Table of lattice parameter a and density for crystals of space group P-43m that contain arsenic

This table reports the lattice parameter a and density of 12 crystals of space group P-43m that contain arsenic, calculated with PBE using VASP. The column of mean atomic masses is derived from the formulas rather than computed.

```
crystal   a (Å)  mean atomic mass (u)  density (g/cm³)
Al4AsN3   4.738                 28.11            3.512
Al4As3N   5.378                 43.34            3.700
Ga4AsN3   4.863                 49.48            5.718
GaAl3As4  5.735                 56.29            3.966
Ga3BAs4   5.519                 64.96            5.139
AlAs4     4.839                 65.33            4.788
Ga3InAs4  5.866                 77.96            5.139
Ga4SbAs3  5.875                 78.18            5.123
Nb3As4    5.523                 82.63            5.703
GaIn3As4  6.076                 89.23            5.273
In4SbAs3  6.303                100.73            5.345
Hf3As4    5.869                119.31            6.860
```

There is a general tendency for the lattice parameter a to be larger where the mean atomic mass is higher. An exception is AlAs4: its mean atomic mass (65.33 u) is higher than that of Al4As3N (43.34 u), yet its lattice parameter a, 4.839 Å, is smaller than that of Al4As3N (5.378 Å). The tendency is also broken by Nb3As4 and Ga3InAs4, since Nb3As4, despite its higher mean atomic mass (82.63 u, compared with 77.96 u for Ga3InAs4), has a lattice parameter a of 5.523 Å, which is smaller than the 5.866 Å of Ga3InAs4. The 3 crystals that contain nitrogen have a mean lattice parameter a of 4.993 Å, compared with 5.734 Å for the rest. Among these crystals, In4SbAs3 has the largest lattice parameter a, 6.303 Å, and Al4AsN3 the smallest lattice parameter a, 4.738 Å.

Volumes from PBE are usually slightly larger than measured, so the densities are slightly too low.